# Crystals with the Heusler structure: lattice parameter a and maximum zone-centre phonon frequency without LO shift

The lattice parameter a and maximum zone-centre phonon frequency without LO shift of 16 crystals with the Heusler structure fill the table below. None of these numbers is measured. VASP computes them all with LDA.

| crystal | a (Å) | max. phonon at Γ, no LO shift (cm⁻¹) |
|---|---|---|
| AlNi2W | 5.802 | 316.0 |
| TiZnIr2 | 6.021 | 251.6 |
| TaAlOs2 | 6.149 | 308.4 |
| Li2AuPd | 5.881 | 455.7 |
| Ni2AgSn | 6.031 | 214.7 |
| CuPd2Sn | 6.179 | 187.5 |
| Ni2PdSn | 5.958 | 228.8 |
| TiCo2Sn | 5.940 | 231.6 |
| MnCrGa2 | 5.823 | 268.3 |
| TiAlRu2 | 5.984 | 337.5 |
| Co2RuSi | 5.645 | 268.3 |
| CrCo2Si | 5.521 | 331.1 |
| AlNi2Mo | 5.798 | 314.7 |
| Li2AlAg | 6.081 | 423.3 |
| NaLi2As | 6.272 | 341.2 |
| NaLi2Bi | 6.800 | 295.4 |

- In these crystals, the lattice parameter a does not follow the maximum zone-centre phonon frequency without LO shift in any clear way.
- Among the crystals, 3 contain cobalt. Their mean lattice parameter a is 5.702 Å, against 6.060 Å for all the others.
- Between CrCo2Si, at 5.521 Å, and NaLi2Bi, at 6.800 Å, lie the lattice parameters a of all the other crystals.